Minimum optical phonon frequency and band gap for a set of crystals of space group Immm

For 9 crystals of space group Immm, the minimum optical phonon frequency and band gap were calculated with r2SCAN. The calculations were run in VASP, and the results are collected in the table below.

\begin{tabular}{lrr}
\hline
crystal & min. optical phonon at Γ (cm⁻¹) & band gap (eV) \\
\hline
VNi2 & 188 & 0.00 \\
CaS2 & 144 & 0.49 \\
ScIn2N3 & 133 & 1.26 \\
SrS2 & 117 & 0.94 \\
Y2Sc3N5 & 114 & 0.43 \\
BaS2 & 97 & 1.30 \\
ZrHf2O6 & 88 & 4.06 \\
Sc2GaN3 & 59 & 1.26 \\
Hf2TiO6 & -173 & 2.08 \\
\hline
\end{tabular}

A higher minimum optical phonon frequency usually goes together with a smaller band gap in this table. The tendency does not hold for ScIn2N3 and Y2Sc3N5. Of the two, ScIn2N3 has the higher minimum optical phonon frequency, at 133 cm⁻¹ compared with 114 cm⁻¹. Its band gap, however, is larger: 1.26 eV compared with 0.43 eV. Down the group, the minimum optical phonon frequency falls at each step: CaS2 144 cm⁻¹, SrS2 117 cm⁻¹, BaS2 97 cm⁻¹. The minimum optical phonon frequency ranges from -173 cm⁻¹ for Hf2TiO6 to 188 cm⁻¹ for VNi2. Imaginary phonon frequencies appear in the table with a minus sign. A structure with such a mode is not stable in its present form.